Listed are 10 crystals of space group R-3m with their transverse speed of sound, elastic constant C12 and shear modulus, as calculated with MACE-MPA-0 in MACE.

| crystal | transverse speed of sound (km/s) | C12 (GPa) | shear modulus (GPa) |
|---|---|---|---|
| Zr2TiNb2N5 | 3.90 | 192.7 | 110 |
| Sn2SO3 | 2.57 | 38.8 | 34 |
| Cu3AuO2 | 0.75 | 82.3 | 5 |
| Hf2V3N5 | 3.51 | 167.8 | 119 |
| Ti2FePt3 | 2.64 | 135.8 | 90 |
| Ti3N2 | 3.85 | 91.0 | 75 |
| Ga2AsP | 2.68 | 52.9 | 41 |
| Hf4NbN5 | 3.12 | 189.8 | 123 |
| Zr3Hf4N7 | 3.45 | 172.7 | 128 |
| Co2Cu3 | 2.80 | 127.6 | 70 |

Where the transverse speed of sound is higher, the elastic constant C12 is mostly higher as well. An exception: the transverse speed of sound of Ti3N2 is higher than that of Hf4NbN5 (3.85 km/s against 3.12 km/s), whereas its elastic constant C12 is lower (91.0 GPa against 189.8 GPa). The transverse speed of sound ranges from 0.75 km/s for Cu3AuO2 to 3.90 km/s for Zr2TiNb2N5. The transverse speed of sound of Zr2TiNb2N5 (3.90 km/s) is close to that of Ti3N2 (3.85 km/s), yet their elastic constant C12 differs clearly, 192.7 GPa against 91.0 GPa.